A comparison of maximum shift of a host atom and density of states near the Fermi level across point defects in crystals that contain titanium

The following table gives calculated values of maximum shift of a host atom and density of states near the Fermi level for 11 point defects in crystals that contain titanium. All values were obtained with r2SCAN+D3(BJ) in VASP 6.6.1.

```
crystal     crystal structure                                                defect  max. shift of a host atom (Å)  DOS within 0.4 eV of the Fermi level (states/eV per atom)
TiNbS4                  P-6m2                   Ti-on-Nb antisite, cell of 24 atoms                            0.1                                                       0.40
TiSnTe2Se2                 Pm  Se vacancy (next to 2 Sn and 1 Ti), cell of 23 atoms                            0.5                                                       0.40
TiS2                CdI2 type                           S vacancy, cell of 26 atoms                            0.3                                                       0.35
TiMoSe2S2                P3m1                      F interstitial, cell of 25 atoms                            0.8                                                       0.21
TiWMoS6                  P3m1                           W vacancy, cell of 35 atoms                            0.1                                                       0.36
HfTiSe4                 P-3m1                          Hf vacancy, cell of 23 atoms                            0.0                                                       0.44
Hf2TiSe6                 C2/m                     Se interstitial, cell of 28 atoms                            1.2                                                       0.07
TiMoTe2Se2               P3m1                   Te-on-Ti antisite, cell of 24 atoms                            0.4                                                       0.28
HfTiTe2Se2               P3m1           Se vacancy (next to 3 Hf), cell of 23 atoms                            0.0                                                       0.39
TiTa2MoS8                Pmm2            Ta vacancy (site 2 of 2), cell of 23 atoms                            0.1                                                       0.55
TiMoS4                  P-6m2                      S interstitial, cell of 25 atoms                            1.0                                                       0.17
```

A larger maximum shift of a host atom is, for the most part, accompanied by a lower density of states near the Fermi level. The Se vacancy in TiSnTe2Se2 departs from this trend. Its maximum shift of a host atom is larger than that of the W vacancy in TiWMoS6 (0.5 Å against 0.1 Å), yet its density of states near the Fermi level is higher (0.40 states/eV per atom against 0.36 states/eV per atom). Another such case is that of the Ta vacancy in TiTa2MoS8 and the Se vacancy in HfTiTe2Se2. The maximum shift of a host atom of the Ta vacancy in TiTa2MoS8, 0.1 Å, is larger than that of the Se vacancy in HfTiTe2Se2, 0.0 Å, whereas the density of states near the Fermi level of the Ta vacancy in TiTa2MoS8 (0.55 states/eV per atom) is higher than that of the Se vacancy in HfTiTe2Se2 (0.39 states/eV per atom).